Here we collect the electron affinity and minimum direct gap of 10 films that contain boron. Every value was calculated with PBE+D3(BJ), using GPAW 26.7.0. The atomic positions and cell shapes were relaxed in advance, using PBE.

| crystal | crystal structure | film | electron affinity (eV) | minimum direct gap (eV) |
|---|---|---|---|---|
| AlBN2(11-20) | – | 7 Å, N at the surface | 2.51 | 2.5 |
| Al5B5P2N8(11-20) | – | 7 Å, P at the surface | 3.61 | 1.9 |
| BAsO4(100) | I-4 | 6.9 Å | 3.70 | 3.3 |
| Al5B5As2N8(11-20) | – | 7 Å, As at the surface | 3.80 | 1.6 |
| Al5B5Sb2N8(11-20) | – | 7 Å, Sb at the surface | 3.87 | 1.4 |
| GaBAs2(11-20) | R3m | 11.2 Å | 4.24 | 0.7 |
| GaBP2(11-20) | P3m1 | 8.8 Å | 4.33 | 1.1 |
| BAs(110) | zinc blende | 10.2 Å | 4.52 | 1.6 |
| AlB2AsP2(11-20) | P3m1 | 8.7 Å | 4.61 | 0.8 |
| B2AsN(010) | C2/m | 5.3 Å | 4.79 | 0.6 |

On the whole, crystals with a larger minimum direct gap have a smaller electron affinity, though not every pair follows this. Not all crystals follow this pattern. The minimum direct gap is larger for BAs(110) (1.6 eV) than for GaBAs2(11-20) (0.7 eV), whereas the electron affinity of BAs(110) (4.52 eV) is larger than that of GaBAs2(11-20) (4.24 eV). Looking down the electron affinity column, the largest value belongs to B2AsN(010) (4.79 eV) and the smallest to AlBN2(11-20) (2.51 eV).